# Results for point defects in crystals that contain silver: change in volume per atom and distance to the site's neighbours

The values below are change in volume per atom and distance to the site's neighbours of 9 point defects in crystals that contain silver, computed with PBEsol as implemented in VASP.

| crystal | crystal structure | defect | change in volume (%) | mean distance to neighbours (Å) |
|---|---|---|---|---|
| Ag2SnPbSe4 | I-4 | Bi-doped, cell of 32 atoms | 0.18 | 2.8125 |
| AgBiTe2 | R-3m | P-doped, cell of 28 atoms | −2.10 | 2.7627 |
| InAgO2 | R-3m | 14.3% Mg | −2.63 | 2.1119 |
| Ag3SBr | R3 | 14.3% Se | −0.77 | 2.7581 |
| AgO | P4_2/mmc | 12.5% B, −0.8% biaxial strain in the (001) plane | −0.03 | 2.0846 |
| Li3Ga2Ag3 | P-6m2 | Cd-doped, cell of 24 atoms | 1.33 | 2.8453 |
| In4CuAg | I422 | Cd-doped, cell of 24 atoms | 1.43 | 2.8995 |
| AgCl | R-3m | 12.5% Cd, +2.4% biaxial strain in the (111) plane | 2.54 | 2.8042 |
| Na3In2Ag | Fd-3m | Pb-doped, cell of 24 atoms | 1.25 | 3.2021 |

- The largest distance to the site's neighbours in the table belongs to Pb-doped Na3In2Ag (3.2021 Å), the smallest to AgO with 12.5% B (2.0846 Å).
- The distance to the site's neighbours generally follows the change in volume per atom: a larger change in volume per atom mostly comes with a larger distance to the site's neighbours.
- The tendency does not hold for AgCl with 12.5% Cd and Pb-doped Na3In2Ag. With 2.54 % against 1.25 %, AgCl with 12.5% Cd leads in change in volume per atom, while its distance to the site's neighbours of 2.8042 Å is smaller than the 3.2021 Å of Pb-doped Na3In2Ag.
- Likewise, AgO with 12.5% B has a larger change in volume per atom than P-doped AgBiTe2, with −0.03 % against −2.10 %, and yet the distance to the site's neighbours of AgO with 12.5% B, at 2.0846 Å, is smaller than the value of 2.7627 Å for P-doped AgBiTe2.